### Crystals that contain zirconium, calculated formation energy, minimum direct gap and mean nearest-neighbour distance

The table below lists the formation energy, minimum direct gap and mean nearest-neighbour distance of 10 crystals that contain zirconium, calculated with r2SCAN in VASP 6.6.1.

| crystal | structure | formation energy (eV/atom) | minimum direct gap (eV) | mean nearest-neighbour distance (Å) |
|---|---|---|---|---|
| ZrHf3O8 | P-42m | −3.852 | 5.06 | 2.052 |
| ZrHfO4 | Pban | −3.827 | 4.88 | 2.050 |
| KLaZrSnO6 | I-4 | −2.967 | 4.50 | 2.176 |
| BaCaZrHfO6 | I-4 | −3.650 | 4.43 | 2.187 |
| KLaZr2O6 | I-42m | −3.526 | 4.22 | 2.203 |
| ZrSi3O8 | Immm | −2.927 | 3.77 | 1.806 |
| ZrGe2SnO6 | Pm | −1.976 | 3.24 | 1.948 |
| ZrSn2Pb3O9 | Cmmm | −1.972 | 3.14 | 2.179 |
| BaZrAl2O6 | P4/mmm | −3.218 | 2.54 | 1.998 |
| Cs2ZrI6 | Fm-3m | −1.638 | 2.12 | 3.166 |

Of all entries, Cs2ZrI6 had the highest formation energy (−1.638 eV/atom) and ZrHf3O8 the lowest (−3.852 eV/atom). Crystals with a higher formation energy generally had a smaller minimum direct gap.

Against the tendency, KLaZrSnO6 shows a higher formation energy than KLaZr2O6 (−2.967 eV/atom vs. −3.526 eV/atom), while its minimum direct gap is larger (4.50 eV vs. 4.22 eV). A mean formation energy of −3.776 eV/atom was found for the 3 crystals that contain hafnium, compared with −2.603 eV/atom for the remainder.